Tabulated density, density of states near the Fermi level and mean nearest-neighbour distance for crystals that contain thorium

The table below lists the density, density of states near the Fermi level and mean nearest-neighbour distance of 7 crystals that contain thorium. All values were calculated with r2SCAN+rVV10 using the unnamed code.

| crystal | structure | density (g/cm³) | DOS within 0.2 eV of the Fermi level (states/eV per atom) | mean nearest-neighbour distance (Å) |
|---|---|---|---|---|
| Th2Au | I4/mcm | 13.312 | 1.13 | 3.11 |
| ThNi2 | P6/mmm | 10.814 | 1.08 | 2.56 |
| ThZn2 | P6/mmm | 9.520 | 0.98 | 2.79 |
| ThSb | rock salt | 9.174 | 0.69 | 3.18 |
| ThRh2Si2 | I4/mmm | 9.701 | 0.49 | 2.57 |
| Th2SiGe | Pmc2_1 | 9.428 | 0.47 | 2.92 |
| ThCoSi3 | I4mm | 7.687 | 0.31 | 2.42 |

- The density of states near the Fermi level tends to be higher where the density is higher.
- An exception is provided by ThRh2Si2 and ThZn2. The density is higher for ThRh2Si2, at 9.701 g/cm³ compared with 9.520 g/cm³, yet the density of states near the Fermi level of ThRh2Si2 is lower, at 0.49 states/eV per atom compared with 0.98 states/eV per atom.
- Averaged over the 3 crystals that contain silicon, the density of states near the Fermi level amounts to 0.42 states/eV per atom. For the rest of the table the corresponding mean is 0.97 states/eV per atom.
- The crystals ThZn2 and ThRh2Si2 have nearly the same density (9.520 g/cm³ and 9.701 g/cm³), yet their densities of states near the Fermi level differ clearly (0.98 states/eV per atom and 0.49 states/eV per atom).
- The density of states near the Fermi level ranges from 0.31 states/eV per atom for ThCoSi3 to 1.13 states/eV per atom for Th2Au.